## Degree of spin polarisation near the Fermi level, formation energy and net spin moment per atom of crystals that contain magnesium

The table lists degree of spin polarisation near the Fermi level, formation energy and net spin moment per atom for 10 crystals that contain magnesium. All values were calculated with PBE in CP2K.

```
crystal    structure  degree of spin polarisation (%)  formation energy (eV/atom)  net moment per atom (μB)
La2MgMoO6        R-3                           100.00                       -2.74                      0.20
MgOsO3           R-3                            72.77                       -1.46                      0.20
Mg2ZrVS6          R3                            99.99                       -1.20                      0.10
MgMnAs2          R3m                            99.58                       -0.07                      0.75
MgMn2Ir         Ama2                            21.18                        0.02                      1.95
MgFeCo2       P4/mmm                            56.63                        0.09                      1.31
Mg7Ti          Fm-3m                            35.87                        0.09                      0.20
MgVHg6         P-6m2                            40.55                        0.13                      0.41
Mg7Mn          Fm-3m                            35.04                        0.14                      0.49
Mg7V           Fm-3m                            20.25                        0.17                      0.37
```

The highest degree of spin polarisation near the Fermi level belongs to La2MgMoO6 (100.00 %). The lowest degree of spin polarisation near the Fermi level belongs to Mg7V (20.25 %). There is a tendency here. Crystals with a higher formation energy mostly show a lower degree of spin polarisation near the Fermi level. One exception is MgVHg6 compared with MgMn2Ir. The formation energy of MgVHg6 is higher (0.13 eV/atom against 0.02 eV/atom). Its degree of spin polarisation near the Fermi level, 40.55 %, is still higher than the 21.18 % of MgMn2Ir.